### Calculated maximum shift of a host atom and maximum atomic spin moment of point defects in crystals that contain selenium

We calculated the maximum shift of a host atom and maximum atomic spin moment of 8 point defects in crystals that contain selenium with rVV10, using the unnamed code, and collected the results in the table.

```
crystal	crystal structure	defect	max. shift of a host atom (Å)	max. spin moment of an atom (μB)
VMoSe4	P-6m2	V-on-Mo antisite, cell of 24 atoms	0.0	0.89
Mo2Te3Se	P3m1	Te vacancy (site 2 of 6), cell of 35 atoms	1.8	0.53
W3MoTe4Se4	Pm	Te vacancy (site 2 of 4), cell of 23 atoms	0.1	0.01
WMoSe2S2	P3m1	Mo-on-Se antisite (next to 3 Mo), −1.5% biaxial strain in the (0001) plane, cell of 24 atoms	0.0	1.52
Al3Ga5Se4S4	P3m1	Ga-on-S antisite (site 2 of 4), cell of 48 atoms	0.2	0.14
V2Mo2Te7Se	P3m1	Te vacancy (site 6 of 7), cell of 35 atoms	1.7	1.61
MnSb2Se4	C2/m	Mn vacancy (site 2 of 2), cell of 27 atoms	0.2	3.99
WMoSe4	P-6m2	Mo-on-Se antisite (next to 3 W), cell of 24 atoms	0.1	1.33
```

Knowing the maximum shift of a host atom of a crystal here tells you little about its maximum atomic spin moment. Mean maximum shift of a host atom: 1.2 Å for the 3 crystals that contain tellurium, 0.1 Å for all others.